For 14 crystals of space group R3m that contain sulfur, I calculated the band gaps with LDA in CP2K 2026.2, and the results are in the table below. All structures had been relaxed beforehand with PBE. Keep in mind that the mean atomic mass comes from the formula, not from the calculations.

```
crystal,mean atomic mass (u),band gap (eV)
Al2CS,24.5,0.87
Al4InCuS8,38.8,0.93
MgZn3SeS3,49.4,1.30
CrAgS2,56.0,0.53
Zn2Cd3S5,62.8,0.87
MgZn4Se4S,63.4,1.09
In2CS,68.4,0.00
Zn5Te2Se2S,77.2,0.20
Cd4HgS5,81.1,0.25
Cd2SeS,84.0,0.32
Cd8Te3Se4S,101.9,0.00
ZnHg4S5,102.8,0.00
Zn2Hg2TeSe2S,106.2,0.00
Pb4TeSe2S,143.3,0.41
```

Averaged over the 3 crystals that contain mercury, the band gap comes to 0.08 eV. For the rest it is 0.59 eV. Where the mean atomic mass is higher, the band gap tends to be smaller. Pb4TeSe2S doesn't follow this. Its mean atomic mass is higher than that of In2CS (143.3 u against 68.4 u), yet its band gap, 0.41 eV, is larger than the 0.00 eV of In2CS. Band gaps calculated with LDA are usually smaller than measured ones. These results don't settle which of the crystals can be made. A few of them exist only on paper.